### Boron-doped crystals: change in volume per atom, substitution energy, density of states near the Fermi level and distance to the site's neighbours

The table lists change in volume per atom, substitution energy, density of states near the Fermi level and distance to the site's neighbours for 7 boron-doped crystals, calculated with PBEsol in the unnamed plane-wave code.

| crystal | crystal structure | defect | change in volume (%) | substitution energy (eV) | DOS within 0.4 eV of the Fermi level (states/eV per atom) | mean distance to neighbours (Å) |
|---|---|---|---|---|---|---|
| Ti3AlC | Pm-3m | B-doped, cell of 35 atoms | 0.91 | 1.16 | 0.627 | 2.113 |
| Mo2C | P-31m | B-doped, cell of 27 atoms | 0.59 | 0.21 | 0.619 | 2.126 |
| NbVC2 | P-6m2 | B-doped, cell of 36 atoms | 0.83 | -0.03 | 0.715 | 2.198 |
| Nb2C | CdI2 type | B-doped, −1% biaxial strain in the (0001) plane, cell of 27 atoms | 0.22 | 0.75 | 0.516 | 2.208 |
| TiTaC2 | R-3m | B-doped, cell of 28 atoms | 0.66 | 0.50 | 0.287 | 2.219 |
| HfTa4C5 | C2/m | B-doped, cell of 30 atoms | 0.54 | 0.01 | 0.281 | 2.249 |
| HfTa2C3 | I4/mmm | B-doped, cell of 30 atoms | 0.58 | 0.73 | 0.294 | 2.268 |

- The density of states near the Fermi level ranges from 0.281 states/eV per atom for B-doped HfTa4C5 to 0.715 states/eV per atom for B-doped NbVC2.
- As a rule, though not without exceptions, the distance to the site's neighbours is smaller for crystals whose density of states near the Fermi level is higher.
- The comparison of B-doped NbVC2 with B-doped Ti3AlC runs against the tendency: the density of states near the Fermi level of B-doped NbVC2 is higher (0.715 states/eV per atom against 0.627 states/eV per atom), whereas its distance to the site's neighbours is larger (2.198 Å against 2.113 Å).
- The 3 crystals that contain tantalum have a mean density of states near the Fermi level of 0.287 states/eV per atom, compared with 0.619 states/eV per atom for the others.

All defects considered here are neutral. Their energies refer to atoms exchanged with the pure elements.